## Crystals that contain oxygen and their computed formation energy and net spin moment per atom

Here we have 8 crystals that contain oxygen. Their formation energy and net spin moment per atom were computed with PBE+U, using VASP. The mean atomic mass simply comes from the formula and is not an output of the calculations.

| crystal | structure | formation energy (eV/atom) | net moment per atom (μB) | mean atomic mass (u) |
|---|---|---|---|---|
| KCoPbO4 | Pnma | -1.360 | 0.0 | 52.75 |
| Cr3NiAg4O8 | P2/m | -1.358 | 0.6 | 48.38 |
| Rb4CoGe2O7 | P-1 | -1.941 | 0.2 | 47.00 |
| CrCo3Ag3O8 | R-3m | -1.100 | 0.1 | 45.36 |
| Mn6BiO8 | Fm-3m | -1.710 | 1.8 | 44.44 |
| CoAgSiO4 | C222_1 | -1.849 | 0.0 | 36.98 |
| Ca5V5O14 | P1 | -2.876 | 0.3 | 28.30 |
| LiV3CoO8 | C2/m | -2.163 | 0.4 | 26.67 |

The 5 crystals that contain cobalt have a mean net spin moment per atom of 0.1 μB, and the others one of 0.9 μB. For these crystals, the mean atomic mass does not follow the net spin moment per atom in any consistent way.